This memo covers 14 single layers. For each one the table gives in-plane Young's modulus and effective hole mass, as calculated with r2SCAN in VASP.

```
crystal   in-plane Young's modulus (N/m)  hole mass (mₑ)
BN                                 289.9            0.65
W2Se3S                             129.4            0.42
WSe2                               123.7            0.42
GeSb2Te4                            93.9            0.25
GaS                                 91.5            3.31
HfS2                                85.7            0.27
HfSeS                               79.5            0.23
ZrS2                                79.0            0.28
ZrSeS                               73.6            0.23
Al2TeS                              72.6            0.22
BiSbTe3                             58.5            0.41
YTeI                                30.7            0.65
HgSnSe2                             26.6            0.77
Mg2Br3Cl                            25.4            0.80
```

The largest effective hole mass in the table belongs to GaS, at 3.31 mₑ, and the smallest to Al2TeS, at 0.22 mₑ. Knowing the effective hole mass of a crystal here tells you little about its in-plane Young's modulus.